Calculated volume per atom and lattice parameter c of crystals of space group Pnnm that contain selenium

In the table, 12 crystals of space group Pnnm that contain selenium are given with their volume per atom and lattice parameter c, which were obtained from PET-OMat-S calculations in UPET. The mean atomic mass column is obtained from the formula alone, not from the calculations.

| crystal | volume per atom (Å³) | c (Å) | mean atomic mass (u) |
|---|---|---|---|
| GaSe | 27.370 | 3.8989 | 74.35 |
| CuSe2 | 19.865 | 3.8191 | 73.83 |
| CoSe2 | 17.312 | 3.6412 | 72.29 |
| NiSe2 | 18.082 | 3.7115 | 72.21 |
| RuSe2 | 18.717 | 3.7953 | 86.34 |
| InSe | 29.005 | 4.1869 | 96.90 |
| FeSe2 | 16.587 | 3.5889 | 71.26 |
| FeHSe2 | 14.087 | 3.6262 | 53.70 |
| PtSe2 | 21.290 | 3.9302 | 117.67 |
| PdSe2 | 21.145 | 3.9884 | 88.12 |
| AuSe2 | 27.249 | 3.9289 | 118.30 |
| AlSe | 27.304 | 3.8472 | 52.98 |

Crystals with a larger volume per atom tend to have a larger lattice parameter c as well. This does not hold for every pair. GaSe has a larger volume per atom than PdSe2 (27.370 Å³ against 21.145 Å³), but a smaller lattice parameter c (3.8989 Å against 3.9884 Å). Among the listed crystals, the lattice parameter c is largest for InSe, at 4.1869 Å, and smallest for FeSe2, at 3.5889 Å.